In this table, 11 crystals that contain mercury appear with their mean nearest-neighbour distance and elastic constant C33. None of the numbers were measured. All were calculated with MACE-MPA-0+D3(BJ) in MACE.

| crystal | structure | mean nearest-neighbour distance (Å) | C33 (GPa) |
|---|---|---|---|
| Hg2PbI6 | R3m | 3.0966 | 20.2 |
| Hg4Te3Se | R3m | 2.7798 | 61.9 |
| HgZnTe2 | P6_3mc | 2.6991 | 77.8 |
| HgSe | wurtzite | 2.6813 | 72.4 |
| Zn3Hg3Te5S | P3m1 | 2.6540 | 84.1 |
| CdHgSeS | R3m | 2.5920 | 73.1 |
| Hg3SeS2 | P3m1 | 2.5826 | 81.1 |
| MgHgS2 | P3m1 | 2.4734 | 83.8 |
| Zn3Hg3SeS5 | P3m1 | 2.4172 | 120.1 |
| Hg2GeSnP4 | I-4 | 2.4099 | 95.4 |
| MgHgO2 | R-3m | 2.0270 | 364.8 |

The highest elastic constant C33 in the table belongs to MgHgO2, at 364.8 GPa, and the lowest to Hg2PbI6, at 20.2 GPa. As a tendency, mean nearest-neighbour distance drops as elastic constant C33 grows. Entries with a higher elastic constant C33 generally show a smaller mean nearest-neighbour distance. For Zn3Hg3Te5S and Hg3SeS2 the tendency is reversed: elastic constant C33 84.1 GPa against 81.1 GPa, mean nearest-neighbour distance 2.6540 Å against 2.5826 Å, so Zn3Hg3Te5S has the higher elastic constant C33 but the larger mean nearest-neighbour distance.